### Crystals of space group C2/m: formation energy and mean nearest-neighbour distance

The table listed the formation energy and mean nearest-neighbour distance of 11 crystals of space group C2/m, calculated with LDA in VASP 6.6.1.

<table>
<tr><th>crystal</th><th>formation energy (eV/atom)</th><th>mean nearest-neighbour distance (Å)</th></tr>
<tr><td>HfNb5N6</td><td>-1.587</td><td>2.1650</td></tr>
<tr><td>CaMgSe2</td><td>-1.567</td><td>2.6471</td></tr>
<tr><td>Sc3AlIn2N6</td><td>-1.326</td><td>2.1508</td></tr>
<tr><td>Hf3TiSe8</td><td>-1.154</td><td>2.5505</td></tr>
<tr><td>NiHgPd2O4</td><td>-0.642</td><td>1.9439</td></tr>
<tr><td>Al8CoNi3</td><td>-0.452</td><td>2.4035</td></tr>
<tr><td>AlCu</td><td>-0.248</td><td>2.4234</td></tr>
<tr><td>CsYAl8</td><td>-0.069</td><td>2.7376</td></tr>
<tr><td>RbKRe4As4</td><td>-0.061</td><td>2.6535</td></tr>
<tr><td>Ir5Ru</td><td>-0.019</td><td>2.6825</td></tr>
<tr><td>CsRb4</td><td>-0.010</td><td>4.6352</td></tr>
</table>

No crystal in the table exceeded CsRb4 in formation energy, which came to -0.010 eV/atom, and none fell below HfNb5N6, at -1.587 eV/atom. The crystals with the larger mean nearest-neighbour distance generally also had the higher formation energy. The tendency did not hold for CaMgSe2 and NiHgPd2O4. With a larger mean nearest-neighbour distance (2.6471 Å against 1.9439 Å), CaMgSe2 nevertheless had the lower formation energy of the two (-1.567 eV/atom against -0.642 eV/atom). With a mean nearest-neighbour distance of 2.6471 Å, CaMgSe2 was close to RbKRe4As4 (2.6535 Å), but its formation energy of -1.567 eV/atom differed clearly from the -0.061 eV/atom of RbKRe4As4.

Whether every one of these crystals can be made was not shown by these calculations. Some of them exist only on paper.